## Table of change in volume per atom and density of states near the Fermi level for point defects in crystals that contain titanium

Below are 14 point defects in crystals that contain titanium. We calculated their change in volume per atom and density of states near the Fermi level with r2SCAN, using VASP.

| crystal | crystal structure | defect | change in volume (%) | DOS within 0.4 eV of the Fermi level (states/eV per atom) |
|---|---|---|---|---|
| HfTi3C3N | R3m | 16.7% Pb | 8.6 | 0.22 |
| Zr5TiN6 | P-6m2 | 20% Nb | −2.3 | 0.31 |
| Ti2CN | R-3m | 14.3% P | 4.2 | 0.32 |
| ZrHf4TiN6 | Cm | 25% Nb | −1.2 | 0.33 |
| ZrTi2N3 | Immm | 25% Mn | 1.4 | 0.35 |
| ZrTi3N4 | Cmmm | 12.5% O | 0.7 | 0.37 |
| HfTi7Si8 | Pm | 12.5% Al | 1.6 | 0.40 |
| ZrTi4N5 | Immm | 10% O | 0.4 | 0.40 |
| HfTi7N8 | C2/m | 12.5% O | 0.4 | 0.41 |
| Ti8CN7 | Cmmm | 14.3% P | 7.7 | 0.41 |
| HfTi3N2 | Pmn2_1 | 12.5% C | 0.8 | 0.47 |
| LiTi2O4 | spinel | 12.5% Cl | 7.3 | 0.48 |
| Ti4AlSi3 | Pm | 16.7% Ga | 1.3 | 0.53 |
| Ti3Au | Pm-3n | 25% Ag | 0.4 | 1.05 |

HfTi3C3N with 16.7% Pb has the largest change in volume per atom in the table, with 8.6 %. Zr5TiN6 with 20% Nb has the smallest change in volume per atom, with −2.3 %. We find no clear link between density of states near the Fermi level and change in volume per atom in this data. Take the 3 crystals that contain carbon. On average, their change in volume per atom is 6.8 %. The other crystals average 1.0 %.